### Crystals of space group R3m, computed formation energy and minimum direct gap

This table holds formation energy and minimum direct gap for 8 crystals of space group R3m, all calculated in Quantum ESPRESSO at the rVV10 level.

| crystal | formation energy (eV/atom) | minimum direct gap (eV) |
|---|---|---|
| WS2 | -0.903 | 1.769 |
| SnBiSbS4 | -0.475 | 0.482 |
| GeBi2Se4 | -0.323 | 0.348 |
| SnBiSbTe4 | -0.209 | 0.198 |
| GeSb2Te2Se2 | -0.165 | 0.399 |
| MoTe2 | -0.141 | 0.968 |
| WTe2 | 0.033 | 1.000 |
| SiPbP2 | 0.063 | 0.638 |

Of all entries, SiPbP2 shows the highest formation energy (0.063 eV/atom) and WS2 the lowest (-0.903 eV/atom). No clear link between formation energy and minimum direct gap appears in these data. Averaged over the 4 crystals that contain tellurium, formation energy is -0.120 eV/atom. Over the remaining crystals it is -0.409 eV/atom.